## Mean nearest-neighbour distance, minimum optical phonon frequency, density and maximum zone-centre phonon frequency without LO shift for a set of crystals that contain phosphorus

For 10 crystals that contain phosphorus, the mean nearest-neighbour distance, minimum optical phonon frequency, density and maximum zone-centre phonon frequency without LO shift below were calculated with LDA in CP2K.

| crystal | mean nearest-neighbour distance (Å) | min. optical phonon at Γ (cm⁻¹) | density (g/cm³) | max. phonon at Γ, no LO shift (cm⁻¹) |
|---|---|---|---|---|
| In4Sb3P (P-4m2) | 2.7112 | 35.2 | 5.7 | 280 |
| Cd2PI (R3m) | 2.5760 | 30.4 | 5.3 | 305 |
| In4Sb2AsP (I-4) | 2.6197 | 45.2 | 5.6 | 307 |
| MoPBr (P-6m2) | 2.5185 | 37.2 | 6.5 | 354 |
| GaP (wurtzite) | 2.3365 | 74.2 | 4.2 | 377 |
| Al3AsP2 (P3m1) | 2.3637 | 78.2 | 2.9 | 442 |
| NiP2 (C2/c) | 2.1601 | 89.3 | 4.8 | 475 |
| Ti2As3P2Cl3 (Cm) | 2.2915 | -46.4 | 4.1 | 488 |
| Al4P3N (Amm2) | 2.1269 | 98.8 | 2.6 | 562 |
| Al3PN2 (Imm2) | 1.9562 | 188.0 | 3.0 | 663 |

In4Sb3P has the largest mean nearest-neighbour distance in the table, 2.7112 Å. Al3PN2 has the smallest mean nearest-neighbour distance, 1.9562 Å. As a tendency, the maximum zone-centre phonon frequency without LO shift is lower where the mean nearest-neighbour distance is larger. In4Sb2AsP breaks this tendency: its mean nearest-neighbour distance is larger than that of Cd2PI (2.6197 Å against 2.5760 Å), yet its maximum zone-centre phonon frequency without LO shift is higher (307 cm⁻¹ against 305 cm⁻¹). Volumes from LDA are usually slightly smaller than measured ones, which makes the densities slightly too high. In the table, a negative frequency stands for an imaginary one. An imaginary frequency means that the structure is not stable in this form.